# Table of elastic constant C33 and Young's modulus for crystals that contain oxygen

The elastic constant C33 and Young's modulus given here for 11 crystals that contain oxygen are calculated values, obtained with MACE-MPA-0 in MACE 0.3.16.

```
crystal        structure  C33 (GPa)  Young's modulus (GPa)
WMoTe2O12         P4/mmm     463.17                 273.52
ZnSiO3               R32     417.80                 206.89
Ba2Zr3PbO9        P4/mmm     286.56                 203.50
YTiAl2O6              R3     253.98                 215.68
Mg5ZnO6           P4/mmm     253.04                 251.52
YGaO3                R32     211.75                 156.64
SrAl2PbO6         P4/mmm     209.78                 154.36
Ba4ScTa2SbO12     P4/mmm     200.34                 176.65
La2ReO5             P4/n     188.34                 136.16
ScBO3               R-3c     176.99                 194.33
BaPbSO2           P4/mmm      95.10                  69.09
```

A general tendency is observed for the elastic constant C33 and the Young's modulus to rise together. An exception is formed by SrAl2PbO6 and ScBO3: SrAl2PbO6 has the higher elastic constant C33 (209.78 GPa against 176.99 GPa), yet its Young's modulus is lower (154.36 GPa against 194.33 GPa). A mean Young's modulus of 142.32 GPa is found for the 3 crystals that contain lead. The others average 201.42 GPa. Values of Young's modulus extend from 69.09 GPa, calculated for BaPbSO2, up to 273.52 GPa, calculated for WMoTe2O12. Some of these crystals exist only on paper, and calculations of this kind do not reveal whether all of them can be made.